Here are 11 bromine-doped crystals with their substitution energy, change in volume per atom and maximum gap near the Fermi level. The values come from r2SCAN calculations run in the unnamed code.

```
crystal     crystal structure                      defect  substitution energy (eV)  change in volume (%)  max. gap near the Fermi level (eV)
BeO                  P4_2/mnm  Br-doped, cell of 64 atoms                    12.161                   4.8                                7.35
Y2TaNbO8                   C2  Br-doped, cell of 24 atoms                     5.666                   8.0                                3.00
BaTiO3                    R3m  Br-doped, cell of 35 atoms                     5.003                   5.1                                2.59
MgO2                     Pa-3  Br-doped, cell of 48 atoms                     3.798                   4.4                                1.96
ZnS                       R3m  Br-doped, cell of 30 atoms                     2.506                   3.3                                2.48
CuBS2                   I-42d  Br-doped, cell of 32 atoms                     2.188                   2.5                                0.86
Ga2Ag2TeS3                 C2  Br-doped, cell of 32 atoms                     1.397                   2.6                                1.11
Ga2S3                      Cc  Br-doped, cell of 30 atoms                     1.342                   2.6                                1.68
CdGeP2                  I-42d  Br-doped, cell of 32 atoms                     0.779                   2.2                                0.60
Mg4TeS3                    Pm  Br-doped, cell of 32 atoms                     0.682                  −0.8                                1.51
In2S3                    R-3c  Br-doped, cell of 30 atoms                     0.444                   3.1                                0.81
```

There is a rough trend. A higher substitution energy usually comes with a larger maximum gap near the Fermi level. Compare Br-doped CuBS2 and Br-doped Ga2S3: Br-doped CuBS2 has a substitution energy of 2.188 eV and Br-doped Ga2S3 one of 1.342 eV, so Br-doped CuBS2 has the higher substitution energy. Its maximum gap near the Fermi level is smaller, though: 0.86 eV for Br-doped CuBS2, 1.68 eV for Br-doped Ga2S3. Br-doped BeO has the highest substitution energy in the table at 12.161 eV, and Br-doped In2S3 the lowest at 0.444 eV.

For the defect energies, atoms are exchanged with the pure elements, and the defects carry no charge.